### Minimum direct gap, effective electron mass, volume per atom and maximum zone-centre phonon frequency without LO shift across crystals of space group I4/mmm

What we had here were 8 crystals of space group I4/mmm, and for each of them we calculated the minimum direct gap, effective electron mass, volume per atom and maximum zone-centre phonon frequency without LO shift with PBE, using VASP 6.6.1.

```
crystal,minimum direct gap (eV),electron mass (mₑ),volume per atom (Å³),"max. phonon at Γ, no LO shift (cm⁻¹)"
NaLi2F3,7.33,0.716,10.19,464.00
CsRb3Br2F2,4.14,0.440,36.84,127.99
Mg4ZnO5,3.40,0.338,9.71,617.27
SrLi2Ta2O7,2.63,0.431,12.19,757.24
NaAgSe,2.01,0.353,32.50,236.89
Ca4Sb2O,1.18,0.223,25.96,325.22
Sr4Sb2O,1.11,0.223,31.15,284.32
Cs2SnI4Br2,0.42,0.327,45.88,184.02
```

- As a tendency rather than a strict rule, the crystals with the higher maximum zone-centre phonon frequencies without LO shift had the smaller volumes per atom.
- An exception we marked was SrLi2Ta2O7. Its maximum zone-centre phonon frequency without LO shift of 757.24 cm⁻¹ was higher than the 464.00 cm⁻¹ of NaLi2F3, but its volume per atom of 12.19 Å³ came out larger than the 10.19 Å³ of NaLi2F3.
- The 4 crystals that contain oxygen had a mean maximum zone-centre phonon frequency without LO shift of 496.01 cm⁻¹, compared with 253.22 cm⁻¹ for the others.

Calculations of this sort did not show which of these crystals can be made, and some of them have only ever existed on paper.